For 9 crystals of four elements, the formation energy and volume per atom listed in the table are results of calculations carried out with VASP 6.6.1 at the LDA level. The mean atomic mass requires no calculation, since it is fixed by the formula of each crystal.

| crystal | structure | formation energy (eV/atom) | volume per atom (Å³) | mean atomic mass (u) |
|---|---|---|---|---|
| KLiNb2O6 | R3 | −2.769 | 12.2 | 32.8 |
| MnPd3B2C2 | P-6m2 | 0.444 | 9.9 | 52.5 |
| AlGaIn6N8 | P3m1 | −0.447 | 13.9 | 56.1 |
| Ba2YTaO6 | C2/m | −3.604 | 14.5 | 64.1 |
| HfNbMo2N4 | P3m1 | −1.161 | 10.2 | 64.9 |
| Ba2GaSbS6 | Fm-3m | −1.066 | 23.2 | 65.9 |
| ZnSnSeS | P4/mmm | −0.419 | 20.6 | 73.8 |
| InSbAsN | P3m1 | 0.235 | 21.8 | 81.4 |
| Ge4Te2SeS | C2/m | −0.163 | 22.4 | 82.1 |

At one end of the range of volumes per atom stands Ba2GaSbS6 with 23.2 Å³, at the other MnPd3B2C2 with 9.9 Å³. Taken together, the entries show the mean atomic mass growing with the volume per atom in most cases, so that a larger volume per atom mostly goes with a higher mean atomic mass.

A counterexample is provided by AlGaIn6N8, whose volume per atom is larger than that of HfNbMo2N4 (13.9 Å³ against 10.2 Å³) while its mean atomic mass is lower (56.1 u against 64.9 u). A mean volume per atom of 22.1 Å³ is found for the 3 crystals that contain sulfur, whereas the others reach an average of 13.8 Å³.